## The volume per atom and density of crystals of space group R3

This table collects calculated volume per atom and density for 9 crystals of space group R3. The calculations were carried out in UPET 0.3.1 with PET-MAD-S 1.6. It should be said that the mean atomic mass is taken from the formula and is not an output of the calculations.

```
crystal     volume per atom (Å³)  density (g/cm³)  mean atomic mass (u)
Li2HfWO6                   10.57             7.42                 47.22
NaV2HO6                    10.76             3.42                 22.19
NaLiTaNbO6                 11.33             5.86                 39.98
LiTaNbAgO6                 11.52             6.99                 48.47
HfCd2GeO6                  12.16             7.81                 57.19
GaIn2BiO6                  12.53             8.01                 60.43
Zr3Ge3N8                   12.57             5.69                 43.12
Li2HfWS6                   19.25             4.90                 56.86
Li2HfWSe6                  21.86             6.46                 85.00
```

On the whole, crystals with a higher mean atomic mass also have a larger volume per atom, although the pattern is not perfect. Li2HfWO6 and NaLiTaNbO6 are a case where the tendency fails, since Li2HfWO6 has the higher mean atomic mass (47.22 u compared with 39.98 u) but a volume per atom that is smaller (10.57 Å³ compared with 11.33 Å³). If the table is split into the 6 crystals that contain oxygen and the remainder, the mean volume per atom is 11.48 Å³ for the first group and 17.89 Å³ for the second.